The calculations cover 11 crystals of space group R3m. They were run with MACE-MPA-0+D3(BJ) in MACE 0.3.16. The table collects the resulting formation energy and volume per atom. Unlike the other columns, the mean atomic mass is not computed. It is taken from the formula.

| crystal | formation energy (eV/atom) | mean atomic mass (u) | volume per atom (Å³) |
|---|---|---|---|
| In3TlCdAs4Se | -0.1857 | 103.99 | 29.08 |
| GaInO2 | -1.3182 | 54.14 | 16.05 |
| BiAsTe2S | -0.1765 | 114.23 | 28.77 |
| In5Sb2AsP2 | -0.0835 | 95.45 | 29.81 |
| InSe | -0.5047 | 96.90 | 30.19 |
| Ga2In2AsP3 | -0.2414 | 67.12 | 23.68 |
| ZnHgSeS | -0.4681 | 94.25 | 24.35 |
| ScZnAlO4 | -2.6673 | 28.76 | 11.38 |
| TiSi3O8 | -2.9449 | 21.68 | 18.83 |
| Bi4Te3Se3 | -0.3630 | 145.56 | 31.21 |
| SbAsTeSe2 | -0.1432 | 96.44 | 25.79 |

A larger volume per atom usually means a higher mean atomic mass in this table. The link is a tendency, not an exact one. An exception appears with In5Sb2AsP2 and BiAsTe2S. Of the two, In5Sb2AsP2 has the larger volume per atom: 29.81 Å³ versus 28.77 Å³. Its mean atomic mass, however, is lower: 95.45 u versus 114.23 u. The 3 crystals that contain oxygen have a mean volume per atom of 15.42 Å³. The others have a mean of 27.86 Å³.